Listed below are 11 crystals that contain tungsten with their shear modulus and volume per atom. All values were calculated with PET-MAD-S 1.6+D3(BJ), using UPET 0.3.1.

```json
[
  {"crystal": "GaCuW2O8 (P2)", "shear modulus (GPa)": 51.2, "volume per atom (Å³)": 10.61},
  {"crystal": "W3MoO8 (Imm2)", "shear modulus (GPa)": 59.5, "volume per atom (Å³)": 11.74},
  {"crystal": "WO2 (P6_3/mmc)", "shear modulus (GPa)": 59.6, "volume per atom (Å³)": 11.77},
  {"crystal": "W2MoSi3Ge3 (C2)", "shear modulus (GPa)": 143.5, "volume per atom (Å³)": 13.85},
  {"crystal": "LiWBiO6 (Imma)", "shear modulus (GPa)": 70.8, "volume per atom (Å³)": 15.71},
  {"crystal": "W3MoS6O2 (Cm)", "shear modulus (GPa)": 37.6, "volume per atom (Å³)": 16.65},
  {"crystal": "W3Se2S4 (Cm)", "shear modulus (GPa)": 36.9, "volume per atom (Å³)": 18.70},
  {"crystal": "W2TeS3 (P-6m2)", "shear modulus (GPa)": 44.7, "volume per atom (Å³)": 19.49},
  {"crystal": "WMoTeS3 (Cm)", "shear modulus (GPa)": 32.5, "volume per atom (Å³)": 19.67},
  {"crystal": "WAsBr (P6_3mc)", "shear modulus (GPa)": 22.3, "volume per atom (Å³)": 20.82},
  {"crystal": "WMoTe2S2 (Cm)", "shear modulus (GPa)": 38.0, "volume per atom (Å³)": 21.29}
]
```

On the whole, the shear modulus is lower where the volume per atom is larger. One exception: W2MoSi3Ge3 has a larger volume per atom than GaCuW2O8, 13.85 Å³ against 10.61 Å³, but a higher shear modulus, 143.5 GPa against 51.2 GPa.

Likewise for LiWBiO6 and W3MoO8. The volume per atom of LiWBiO6 is larger (15.71 Å³ against 11.74 Å³), but its shear modulus is higher (70.8 GPa against 59.5 GPa). Mean shear modulus: 37.9 GPa for the 5 crystals that contain sulfur, 67.8 GPa for the rest.